**Crystals that contain copper compared by Drude plasma energy, basal-plane product of resistivity and mean free path and basal-plane phonon-limited resistivity at 300 K**

Calculations with PBEsol in the unnamed plane-wave code provide the Drude plasma energy, basal-plane product of resistivity and mean free path and basal-plane phonon-limited resistivity at 300 K of the 6 crystals that contain copper shown in the table below.

| crystal | structure | Drude plasma energy (eV) | basal-plane product of resistivity and mean free path (×10⁻¹⁶ Ω m²) | basal-plane phonon-limited resistivity at 300 K (μΩ cm) |
|---|---|---|---|---|
| Al4CuW | I4/mmm | 4.41 | 28.5 | 10 |
| CuPd | R-3m | 6.69 | 6.9 | 3 |
| Ti3Cu2Mo | P-3m1 | 3.80 | 10.1 | 40 |
| InCu5 | P-62m | 7.98 | 9.2 | 5 |
| Al4CuMo | I4/mmm | 4.28 | 28.3 | 11 |
| AlCuPt2 | I4/mmm | 6.81 | 13.8 | 5 |

The Drude plasma energy ranges from 3.80 eV for Ti3Cu2Mo to 7.98 eV for InCu5. A higher basal-plane phonon-limited resistivity at 300 K is, for the most part, accompanied by a lower Drude plasma energy. One departure concerns InCu5 and CuPd. With a basal-plane phonon-limited resistivity at 300 K of 5 μΩ cm, InCu5 exceeds CuPd (3 μΩ cm), while its Drude plasma energy, at 7.98 eV, is higher than that of CuPd, at 6.69 eV.